## Results for crystals of four elements: volumes per atom

Calculated quantities: volumes per atom. Set: 11 crystals of four elements. Method: PBE. Program: VASP. Unlike the other quantities, the mean atomic mass requires no calculation of the crystal. It is fixed by the formula.

| crystal | structure | volume per atom (Å³) | mean atomic mass (u) |
|---|---|---|---|
| CoPtW2P2 | Pmn2_1 | 13.5 | 113.9 |
| Sr3HfRuO7 | I4mm | 14.2 | 54.5 |
| Zn4GaAuOs2 | R-3m | 14.7 | 113.6 |
| ZrTi2TaSi4 | Pm | 15.7 | 60.0 |
| Ho2TmAl8Fe3 | Immm | 17.6 | 63.0 |
| Sb4TeSeO4 | C2/m | 18.8 | 75.8 |
| InBiTeO2 | I4mm | 19.8 | 96.7 |
| TiBeCdPb2 | P4/nmm | 24.4 | 116.7 |
| Al2In3As2P3 | R3m | 25.3 | 64.1 |
| MgCdTeS | P3m1 | 29.8 | 74.1 |
| Cs2CrAgCl6 | P-3m1 | 31.3 | 63.8 |

Sorting the entries by mean atomic mass does not produce any recognizable order in volume per atom. The largest volume per atom in the table belongs to Cs2CrAgCl6 (31.3 Å³), the smallest to CoPtW2P2 (13.5 Å³). Ho2TmAl8Fe3 and Cs2CrAgCl6 have nearly the same mean atomic mass (63.0 u and 63.8 u) but clearly different volumes per atom (17.6 Å³ and 31.3 Å³).